The table below lists the band gaps of 8 crystals of two elements, which we calculate with G0W0@PBEsol in VASP 6.6.1. A relaxation with rVV10 provides the crystal structures for these calculations. The mean atomic mass is not a calculated result. It follows from the formula.

| crystal | structure | band gap (eV) | mean atomic mass (u) |
|---|---|---|---|
| BN | P6_3/mmc | 5.230 | 12.41 |
| BN | P-6m2 | 5.920 | 12.41 |
| MgO | P4/mmm | 3.769 | 20.15 |
| MoS2 | R3m | 1.331 | 53.36 |
| GaSe | R3m | 1.340 | 74.35 |
| MoSe2 | P6_3/mmc | 1.184 | 84.63 |
| PbO | P4/nmm | 1.896 | 111.60 |
| MoTe2 | R3m | 0.991 | 117.05 |

In most cases, a larger band gap goes together with a lower mean atomic mass. The tendency does not hold for PbO and MoS2. With 1.896 eV against 1.331 eV, PbO has the larger band gap, yet its mean atomic mass (111.60 u) is higher than that of MoS2 (53.36 u). On average, the band gap comes to 1.169 eV for the 3 crystals that contain molybdenum and to 3.631 eV for the rest.